## Table of formation energy and density for crystals that contain molybdenum

Calculations with r2SCAN+D3(BJ) in VASP give the formation energy and density of the 8 crystals that contain molybdenum shown in the table.

| crystal | structure | formation energy (eV/atom) | density (g/cm³) |
|---|---|---|---|
| TiMoTe2S2 | P3m1 | -0.838 | 5.78 |
| TaWMo2S8 | Cm | -1.087 | 6.21 |
| VMo3Te4S4 | Pm | -0.617 | 6.33 |
| Mo2SeS3 | P2_1/m | -0.976 | 5.48 |
| Mo4Se7S | P3m1 | -0.785 | 6.66 |
| TiTa2MoS8 | Pmm2 | -1.200 | 5.54 |
| TaMo3S8 | P-6m2 | -1.093 | 5.50 |
| WMo3Se2S6 | Cm | -0.957 | 6.13 |

A higher formation energy mostly goes with a higher density in this table. The trend does not hold for every pair. TiMoTe2S2 has the higher formation energy (-0.838 eV/atom against -1.087 eV/atom), yet its density is lower than that of TaWMo2S8 (5.78 g/cm³ against 6.21 g/cm³). Reading down the density column, the highest value is that of Mo4Se7S, 6.66 g/cm³, and the lowest value is that of Mo2SeS3, 5.48 g/cm³.

Calculations of this type do not establish that all of these crystals can be made, and some have never been more than a model.